## Mean nearest-neighbour distance and density of states near the Fermi level for films that contain tungsten

This table collects 16 films that contain tungsten together with their mean nearest-neighbour distance and density of states near the Fermi level. The values come from calculations with PBEsol, run in the unnamed code.

```
crystal,crystal structure,film,mean nearest-neighbour distance (Å),DOS within 0.2 eV of the Fermi level (states/eV per atom)
AlWO4(010),P2_1/c,4.5 Å,1.809,0.205
WSiO4(100),Cmmm,12.7 Å,1.818,0.123
TiWO4(100),Pmma,7.9 Å,1.863,0.242
RuWO4(010),Cmmm,10.2 Å,1.938,0.438
Ru2W2SO7(010),–,"14 Å, S at the surface",1.980,0.494
Zr2Ti3W5C10(11-20),–,"8 Å, Zr at the surface",2.084,0.470
WMo4C5(010),Amm2,21.7 Å,2.154,0.313
VW2Si6(010),C2/m,6.7 Å,2.515,0.879
W3Si5Ge(010),Fmm2,6.8 Å,2.522,0.692
PdPtW(100),Imm2,5.5 Å,2.553,0.531
WSi2(001),I4/mmm,15.6 Å,2.565,0.362
Ti2Ta5W5Mo3(100),–,"8 Å, Ti at the surface",2.614,1.010
Ta2RuW(110),P4/mmm,9.0 Å,2.660,0.858
Ta5RuW4(110),–,"9 Å, Ru at the surface",2.691,0.787
TaNbW(001),–,"10 Å, Ta at the surface",2.719,1.073
NbW(010),Cmmm,13.5 Å,2.729,0.776
```

Of all the crystals in the table, TaNbW(001) has the highest density of states near the Fermi level, 1.073 states/eV per atom, and WSiO4(100) has the lowest, 0.123 states/eV per atom. There is a tendency here: a larger mean nearest-neighbour distance usually goes along with a higher density of states near the Fermi level. The trend is not followed by NbW(010) and Ti2Ta5W5Mo3(100). The mean nearest-neighbour distance of NbW(010) is larger (2.729 Å, against 2.614 Å for Ti2Ta5W5Mo3(100)), while the density of states near the Fermi level of NbW(010), at 0.776 states/eV per atom, is lower than the 1.010 states/eV per atom of Ti2Ta5W5Mo3(100).